The maximum atomic spin moment and gap between filled and empty levels given below for 13 point defects in crystals that contain oxygen were obtained from PBEsol calculations performed with VASP.

<table>
<tr><th>crystal</th><th>crystal structure</th><th>defect</th><th>max. spin moment of an atom (μB)</th><th>gap between filled and empty levels (eV)</th></tr>
<tr><td>MgZnO2</td><td>Pmn2_1</td><td>Fe-doped, +1% biaxial strain in the (001) plane, cell of 32 atoms</td><td>3.5</td><td>0.0</td></tr>
<tr><td>K2Ag2SiGeO6</td><td>C2</td><td>Ni-doped, cell of 36 atoms</td><td>0.9</td><td>0.4</td></tr>
<tr><td>Li2O</td><td>Pnma</td><td>Ni-doped, cell of 48 atoms</td><td>0.9</td><td>0.7</td></tr>
<tr><td>Ta2Cd2O7</td><td>Fd-3m</td><td>Ta vacancy, cell of 43 atoms</td><td>0.8</td><td>0.0</td></tr>
<tr><td>MgGaInO4</td><td>R3m</td><td>25% N</td><td>0.6</td><td>0.0</td></tr>
<tr><td>CdH2O2</td><td>Cm</td><td>Cu-doped, cell of 30 atoms</td><td>0.6</td><td>0.8</td></tr>
<tr><td>TiSiO4</td><td>P2/c</td><td>4.17% N</td><td>0.5</td><td>1.1</td></tr>
<tr><td>Ti3GeO8</td><td>C222</td><td>4.17% N</td><td>0.5</td><td>0.5</td></tr>
<tr><td>CdO</td><td>wurtzite</td><td>5.56% Ag, −1% biaxial strain in the (0001) plane</td><td>0.3</td><td>0.0</td></tr>
<tr><td>ZnSnO3</td><td>R32</td><td>Sn vacancy, cell of 39 atoms</td><td>0.3</td><td>0.0</td></tr>
<tr><td>KNbO3</td><td>Amm2</td><td>Nb vacancy, −1% biaxial strain in the (100) plane, cell of 29 atoms</td><td>0.3</td><td>0.9</td></tr>
<tr><td>ZnSb2O4</td><td>P4_2/mbc</td><td>Sn-doped, cell of 28 atoms</td><td>0.3</td><td>0.1</td></tr>
<tr><td>Sr5CdO6</td><td>Pmmm</td><td>Sr vacancy (site 3 of 3), cell of 23 atoms</td><td>0.2</td><td>0.0</td></tr>
</table>

The 3 crystals that contain zinc have a mean gap between filled and empty levels of 0.0 eV, compared with 0.4 eV for the remainder. The gap between filled and empty levels and the maximum atomic spin moment do not appear to be correlated in any obvious way for these crystals.